For 11 crystals of space group C2/m, the table shows mean nearest-neighbour distance and density. These are results of PET-MAD-S 1.6 calculations run in UPET 0.3.1. Mean atomic mass is taken from the formula rather than calculated.

| crystal | mean atomic mass (u) | mean nearest-neighbour distance (Å) | density (g/cm³) |
|---|---|---|---|
| VInO4 | 38 | 1.7681 | 4.6 |
| Se | 79 | 2.6345 | 5.6 |
| ReW4 | 184 | 2.7200 | 19.5 |
| WMoSi4 | 65 | 2.5797 | 8.2 |
| Ti3Bi4O12 | 62 | 1.9846 | 7.9 |
| Mg2CdC3N6 | 23 | 1.4828 | 3.3 |
| SiSn3Se8 | 85 | 2.5450 | 5.5 |
| LiAg3Cl4 | 59 | 2.6743 | 4.8 |
| Mg6Te4SeS | 64 | 2.7748 | 4.4 |
| TaMo5N6 | 62 | 2.1747 | 10.2 |
| Zr2TiNbN4 | 47 | 2.1953 | 7.1 |

Mg6Te4SeS has the largest mean nearest-neighbour distance in the table, at 2.7748 Å, and Mg2CdC3N6 the smallest, at 1.4828 Å. The mean atomic mass and the mean nearest-neighbour distance broadly rise together in this table. SiSn3Se8 and LiAg3Cl4 are an exception. The mean atomic mass of SiSn3Se8, 85 u, exceeds that of LiAg3Cl4, 59 u, yet the mean nearest-neighbour distance of SiSn3Se8 is smaller: 2.5450 Å against 2.6743 Å. A further exception is Se against Mg6Te4SeS. Its mean atomic mass is higher, 79 u to 64 u, but its mean nearest-neighbour distance, 2.6345 Å, is smaller than the 2.7748 Å of Mg6Te4SeS.